The table below gives the work function and density of states near the Fermi level for 12 films with (100) faces. All values were obtained from revPBE calculations carried out in SIESTA. All calculations were performed on structures that had previously been relaxed with PBEsol.

| crystal | crystal structure | film | work function (eV) | DOS within 0.2 eV of the Fermi level (states/eV per atom) |
|---|---|---|---|---|
| Co2C(100) | Pnnm | 6.4 Å | 4.139 | 1.377 |
| TiVSi2Ge2(100) | C2 | 6.3 Å | 3.995 | 0.679 |
| Nb2WMo2(100) | C2/m | 13.0 Å | 3.050 | 0.656 |
| HfTiN(100) | Cmmm | 10.4 Å | 2.860 | 0.647 |
| Al4CuRh(100) | I422 | 6.0 Å | 4.051 | 0.629 |
| ScTaB2(100) | Pmn2_1 | 9.4 Å | 3.172 | 0.536 |
| TiNbSi2Ge2(100) | C2 | 4.3 Å | 4.066 | 0.485 |
| In4CuAg(100) | I422 | 10.1 Å | 3.648 | 0.481 |
| NiPdSi2(100) | Pmn2_1 | 6.8 Å | 4.393 | 0.423 |
| GaPd2Sb(100) | Pmn2_1 | 7.5 Å | 4.296 | 0.417 |
| Cu2AgSn(100) | Pmn2_1 | 4.4 Å | 4.338 | 0.412 |
| NbFeO4(100) | Cmmm | 13.0 Å | 5.639 | 0.367 |

Among the crystals considered, Co2C(100) has the highest density of states near the Fermi level (1.377 states/eV per atom), whereas NbFeO4(100) has the lowest density of states near the Fermi level (0.367 states/eV per atom). A larger work function is, for most of the crystals, accompanied by a lower density of states near the Fermi level. Comparing Co2C(100) and ScTaB2(100) shows a deviation from this behaviour, since Co2C(100) combines a larger work function (4.139 eV against 3.172 eV) with a density of states near the Fermi level that is higher (1.377 states/eV per atom against 0.536 states/eV per atom). Although the work function is almost identical for Co2C(100) (4.139 eV) and TiNbSi2Ge2(100) (4.066 eV), the density of states near the Fermi level differs markedly, at 1.377 states/eV per atom and 0.485 states/eV per atom, respectively.